**Results for crystals that contain sulfur: Young's modulus, formation energy and longitudinal speed of sound**

The table below lists 12 crystals that contain sulfur with their Young's modulus, formation energy and longitudinal speed of sound. All values were calculated with LDA in SIESTA.

<table>
<tr><th>crystal</th><th>structure</th><th>Young's modulus (GPa)</th><th>formation energy (eV/atom)</th><th>longitudinal speed of sound (km/s)</th></tr>
<tr><td>Hg3SeS2</td><td>P3m1</td><td>30.9</td><td>-0.307</td><td>3.20</td></tr>
<tr><td>Hg6TeS5</td><td>P31m</td><td>34.5</td><td>-0.308</td><td>3.23</td></tr>
<tr><td>Ga2TeS</td><td>R-3m</td><td>66.1</td><td>-0.362</td><td>4.10</td></tr>
<tr><td>Tl4SnS4</td><td>P-43m</td><td>19.1</td><td>-0.408</td><td>2.61</td></tr>
<tr><td>Cd3TeS2</td><td>P3m1</td><td>40.9</td><td>-0.535</td><td>3.90</td></tr>
<tr><td>InS</td><td>Pnnm</td><td>56.8</td><td>-0.687</td><td>3.66</td></tr>
<tr><td>MgHg2S3</td><td>P3m1</td><td>42.5</td><td>-0.700</td><td>3.75</td></tr>
<tr><td>Ti3Pb2S2</td><td>R-3m</td><td>97.6</td><td>-0.754</td><td>4.13</td></tr>
<tr><td>MgZn2SeS2</td><td>I-4m2</td><td>65.5</td><td>-1.039</td><td>5.25</td></tr>
<tr><td>AlGaS3</td><td>R32</td><td>120.3</td><td>-1.089</td><td>6.67</td></tr>
<tr><td>NbS</td><td>I4_1md</td><td>275.9</td><td>-1.354</td><td>7.14</td></tr>
<tr><td>MgS</td><td>wurtzite</td><td>46.2</td><td>-1.595</td><td>6.24</td></tr>
</table>

The formation energy and the longitudinal speed of sound tend to move in opposite directions: where the formation energy is higher, the longitudinal speed of sound is usually lower. Ga2TeS and InS go against this tendency. With a formation energy of -0.362 eV/atom, Ga2TeS is above InS (-0.687 eV/atom), while the longitudinal speed of sound of Ga2TeS, 4.10 km/s, is higher than that of InS, 3.66 km/s. The mean formation energy is -0.402 eV/atom for the 3 crystals that contain tellurium and -0.881 eV/atom for all others.